### Computed elastic constant C12, elastic constant C33, density and elastic constant C44 for crystals of space group P6_3/mmc

We calculated the elastic constant C12, elastic constant C33, density and elastic constant C44 of 12 crystals of space group P6_3/mmc with WC, running the calculations in SIESTA. The table gathers the results.

```
crystal  C12 (GPa)  C33 (GPa)  density (g/cm³)  C44 (GPa)
Pd             204     305.26             12.1      40.69
Ag             107     193.21             10.6      29.92
BaAgBi          39      45.92              7.8      24.24
ZrAs            90     216.87              6.9     119.01
RbTlTe2         26      46.05              6.2      12.36
LaCuO2          74     215.20              5.5      11.42
LuMg2           37      88.00              5.0      22.53
C              102    1299.79              3.5     442.20
Li3Sb           16      75.04              3.0      17.31
Li3As           20      92.03              2.5      23.99
Si              53     206.48              2.3      45.83
Li3P            23     101.60              1.4      25.21
```

The highest density belongs to Pd (12.1 g/cm³), the lowest to Li3P (1.4 g/cm³). In this table, elastic constant C12 and density tend to move in the same direction, with a higher elastic constant C12 in most cases pairing with a higher density. Not every pair follows this rule. C has a higher elastic constant C12 than BaAgBi (102 GPa against 39 GPa), yet its density is lower: 3.5 g/cm³ against 7.8 g/cm³. A mean density of 2.3 g/cm³ for the 3 crystals that contain lithium stands against 6.7 g/cm³ for all the others. In Li3P 1.4 g/cm³, Li3As 2.5 g/cm³, Li3Sb 3.0 g/cm³, a single element is replaced by the next one down its group each time, and the density goes up with each replacement.